Listed here are transverse speed of sound, elastic constant C44 and band gap for 10 crystals that contain silicon. The values were obtained from calculations with r2SCAN in VASP.

| crystal | structure | transverse speed of sound (km/s) | C44 (GPa) | band gap (eV) |
|---|---|---|---|---|
| NbSi2 | I4/mmm | 5.01 | 190 | 0.00 |
| NbSi2 | P6_422 | 5.19 | 145 | 0.00 |
| Zr2SiN4 | spinel | 5.17 | 143 | 0.00 |
| ZrCo2Si2 | I4/mmm | 4.34 | 129 | 0.00 |
| HfWSi | P3m1 | 1.66 | 90 | 0.00 |
| SiO2 | P4_12_12 | 4.27 | 76 | 6.33 |
| Mg4SiGe | P4/mmm | 4.43 | 49 | 0.32 |
| Ca6SiGeN2 | Fm-3m | 3.87 | 45 | 0.00 |
| LaNbSiGeO8 | I-4m2 | 3.18 | 30 | 2.72 |
| SiGe | rock salt | 2.70 | 21 | 0.00 |

The transverse speed of sound is highest for NbSi2 (P6_422) and lowest for HfWSi, with values of 5.19 km/s and 1.66 km/s respectively. Where the elastic constant C44 is higher, the transverse speed of sound is usually higher too. One exception is given by HfWSi and Ca6SiGeN2, with values of elastic constant C44 of 90 GPa and 45 GPa and values of transverse speed of sound of 1.66 km/s and 3.87 km/s. Here the crystal with the higher elastic constant C44, HfWSi, has the lower transverse speed of sound.